## Maximum shift of a host atom and outward shift of the neighbours for a set of point defects in crystals that contain sulfur

This table gives calculated values of the maximum shift of a host atom and outward shift of the neighbours for 7 point defects in crystals that contain sulfur. The calculations used PBE+D3(BJ) as implemented in VASP.

```
crystal    crystal structure                                                                                                 defect  max. shift of a host atom (Å)  mean outward shift of neighbours (Å)
HfSeS                  P-3m1                                                                            S vacancy, cell of 23 atoms                            0.1                                  0.06
ZrHfS4                 P-3m1                                                                           Zr vacancy, cell of 23 atoms                            0.1                                 -0.04
WMo3Se2S6              P-6m2                                                             Mo vacancy (site 1 of 2), cell of 35 atoms                            0.1                                  0.05
Sn2TeSeS2               P3m1  S-on-Sn antisite (next to 3 Se and 3 Te), −0.75% biaxial strain in the (0001) plane, cell of 24 atoms                            0.2                                 -0.12
Ga4Se3S                 P3m1                                                             Se vacancy (site 1 of 3), cell of 31 atoms                            0.2                                 -0.21
NbMoSe3S                P3m1                                                                            S vacancy, cell of 23 atoms                            0.3                                  0.15
Hf4Se7S                   Cm                                                             Hf vacancy (site 3 of 4), cell of 23 atoms                            0.9                                 -0.01
```

Knowing the outward shift of the neighbours of a crystal in this table says little about its maximum shift of a host atom.